# Table of minimum direct gap and mean nearest-neighbour distance for crystals that contain niobium

For 10 crystals that contain niobium I give here the minimum direct gap and mean nearest-neighbour distance. The values come from my own calculations with PBE, run in VASP 6.6.1. I did not calculate the mean atomic mass: it follows from the formula alone.

```
crystal     structure  minimum direct gap (eV)  mean atomic mass (u)  mean nearest-neighbour distance (Å)
K2NaNb3Se9       P3m1                     0.38                  72.7                               2.6276
K2NbVO6         Fm-3m                     0.55                  31.8                               2.0972
TaNbS5         Pmn2_1                     0.95                  62.0                               2.2664
NaNbSe2      P6_3/mmc                     1.17                  68.5                               2.7164
NaNbSb2O6        P4mm                     1.27                  45.5                               2.0775
LiNbO3         P4/mbm                     2.12                  29.6                               2.0622
Y2TaNbO8         C222                     2.15                  48.3                               2.0255
NbInO4          I-4m2                     2.21                  45.3                               2.0351
Ba2LaNbO6        Amm2                     2.62                  60.2                               2.1586
LaYNb2O8          I-4                     3.98                  45.1                               1.9712
```

Where one crystal has a larger minimum direct gap than another, its mean nearest-neighbour distance is usually smaller. The tendency does not hold for Ba2LaNbO6 and LiNbO3: with 2.62 eV the minimum direct gap of Ba2LaNbO6 is larger than the 2.12 eV of LiNbO3, while the mean nearest-neighbour distance of Ba2LaNbO6, 2.1586 Å, is larger than that of LiNbO3, 2.0622 Å. A mean minimum direct gap of 2.13 eV for the 7 crystals that contain oxygen stands against a mean of 0.83 eV for all others.